# Density, formation energy and mean nearest-neighbour distance of crystals that contain lanthanum

This table gathers calculated density, formation energy and mean nearest-neighbour distance for 9 crystals that contain lanthanum. The calculations were done in VASP with PBEsol.

| crystal | structure | density (g/cm³) | formation energy (eV/atom) | mean nearest-neighbour distance (Å) |
|---|---|---|---|---|
| LaLuYScO6 | R3 | 5.79 | -3.5346 | 2.165 |
| La2SO6 | C2/c | 5.57 | -2.8519 | 1.876 |
| LaInO3 | Imma | 7.15 | -2.5833 | 2.187 |
| La2AlBiO6 | P4/mmm | 7.27 | -2.4275 | 2.115 |
| LaMg2PO2 | I4/mmm | 4.26 | -2.1341 | 2.280 |
| LaFe2BiO6 | R3 | 8.16 | -1.8950 | 2.015 |
| LaCoPS | P4/nmm | 6.17 | -1.1937 | 2.526 |
| La3ZnTl2 | P-3m1 | 8.60 | -0.3795 | 3.290 |
| LaScB2Te6 | R-3 | 5.18 | -0.3335 | 2.336 |

The mean nearest-neighbour distance spans from 1.876 Å for La2SO6 to 3.290 Å for La3ZnTl2. As a rule of thumb for this table, the formation energy is higher in crystals whose mean nearest-neighbour distance is larger. LaInO3 and LaFe2BiO6 go against this. Although LaInO3 has the larger mean nearest-neighbour distance of the two, 2.187 Å against 2.015 Å, its formation energy is lower, -2.5833 eV/atom against -1.8950 eV/atom.